Calculated surface energy and density of states near the Fermi level of films with (100) faces

This table gives calculated surface energy and density of states near the Fermi level for 13 films with (100) faces. The method is PBE, and the program is Quantum ESPRESSO.

```
crystal          crystal structure    film  surface energy (J/m²)  DOS within 0.2 eV of the Fermi level (states/eV per atom)
WMo(100)                      Cmmm   9.5 Å                  3.613                                                      1.034
W3Mo2(100)                    C2/m  13.0 Å                  3.416                                                      0.764
TiNb3N4(100)                  Imm2   5.9 Å                  2.630                                                      0.635
Ti2CoNiSi2(100)             Pmn2_1   3.7 Å                  2.268                                                      0.869
Ni2Rh3(100)                   C2/m   3.8 Å                  2.142                                                      1.894
ScZr3Si4(100)                 Imm2   5.7 Å                  2.138                                                      0.753
CoNi3Si4(100)               P2_1/m   7.7 Å                  1.845                                                      0.477
Al4CuRu(100)                  I422   9.0 Å                  1.603                                                      0.568
Cu5Pd(100)                    C2/m   6.3 Å                  1.411                                                      0.412
IrWO4(100)                    Cmmm   6.6 Å                  1.408                                                      0.553
Zr2HfN3(100)                  C2/m  13.7 Å                  1.380                                                      0.353
AlCuH4(100)                   Cmmm  11.8 Å                  0.849                                                      0.064
Al3In(100)                  I4/mmm   8.4 Å                  0.621                                                      0.463
```

The highest density of states near the Fermi level belongs to Ni2Rh3(100) (1.894 states/eV per atom), the lowest density of states near the Fermi level to AlCuH4(100) (0.064 states/eV per atom). In general, the surface energy is higher where the density of states near the Fermi level is higher, though not in every case.

The tendency does not hold for Ni2Rh3(100) and W3Mo2(100). The density of states near the Fermi level of Ni2Rh3(100) is higher (1.894 states/eV per atom against 0.764 states/eV per atom), but its surface energy is lower (2.142 J/m² against 3.416 J/m²). Nearly the same density of states near the Fermi level does not mean the same surface energy, as W3Mo2(100) (0.764 states/eV per atom, 3.416 J/m²) and ScZr3Si4(100) (0.753 states/eV per atom, 2.138 J/m²) show.